# Data set of minimum direct gap, electron affinity and ionisation energy for single layers

Here you will find calculated values of the minimum direct gap, electron affinity and ionisation energy for 9 single layers. The calculations were done with HSEsol in VASP. All crystal structures in this set come from an earlier relaxation with PBEsol.

```
crystal     minimum direct gap (eV)  electron affinity (eV)  ionisation energy (eV)
MgAl2H8                       5.919                   2.886                   8.653
MoTe2                         1.718                   3.581                   5.298
BP                            1.339                   4.089                   5.428
Hf4TiSnS12                    1.258                   5.645                   6.904
Y2MgH8                        3.895                   3.680                   7.575
BAs                           1.163                   4.064                   5.227
BSb                           0.586                   4.199                   4.785
TiTe2                         0.960                   4.994                   5.703
BN                            6.091                   0.919                   6.684
```

There is a tendency, with some exceptions, for the ionisation energy to be higher in crystals where the minimum direct gap is larger. Not every pair follows the trend. MoTe2, whose minimum direct gap is larger than that of Hf4TiSnS12 (1.718 eV versus 1.258 eV), has an ionisation energy of 5.298 eV, which is lower than the 6.904 eV found for Hf4TiSnS12. A further exception is BN compared with Y2MgH8: BN has the larger minimum direct gap (6.091 eV against 3.895 eV), yet its ionisation energy of 6.684 eV is lower than the 7.575 eV found for Y2MgH8. If the table is split into the 4 crystals that contain boron and the rest, the mean ionisation energy is 5.531 eV for the first group and 6.827 eV for the second. The ionisation energy ranges from 4.785 eV for BSb to 8.653 eV for MgAl2H8.